### Calculated band gap, volume per atom and density of crystals of space group P-43m

Using VASP with SCAN, band gap, volume per atom and density were computed for 10 crystals of space group P-43m, and these values make up the table below. Mean atomic masses need no calculation of this kind, since they follow from the formula.

| crystal | mean atomic mass (u) | band gap (eV) | volume per atom (Å³) | density (g/cm³) |
|---|---|---|---|---|
| Si5Ge3 | 44.8 | 0.70 | 20.97 | 3.5 |
| Si7Ge | 33.7 | 0.60 | 20.29 | 2.8 |
| Ga3AlAs4 | 67.0 | 1.06 | 22.78 | 4.9 |
| SiGe4C3 | 44.3 | 0.00 | 14.30 | 5.1 |
| Ga4AsN3 | 49.5 | 0.00 | 13.81 | 5.9 |
| Cd4Te3S | 108.1 | 0.87 | 32.27 | 5.6 |
| ScB3N4 | 16.7 | 3.28 | 7.80 | 3.5 |
| In4AsN3 | 72.0 | 0.00 | 18.25 | 6.6 |
| Cd4TeS3 | 84.2 | 1.05 | 27.51 | 5.1 |
| Mg3Cd5Si4 | 62.3 | 0.00 | 21.17 | 4.9 |

At the top of the range stands Cd4Te3S, with a volume per atom of 32.27 Å³. At the bottom stands ScB3N4, with 7.80 Å³. If the rows are compared pairwise, the one with the higher mean atomic mass usually also has the larger volume per atom. Ga4AsN3 runs against this trend. Its mean atomic mass is higher than that of Si7Ge (49.5 u against 33.7 u), yet its volume per atom is smaller (13.81 Å³ against 20.29 Å³). If only the 3 crystals that contain cadmium are taken, the mean volume per atom is 26.98 Å³. Without them it is 16.89 Å³.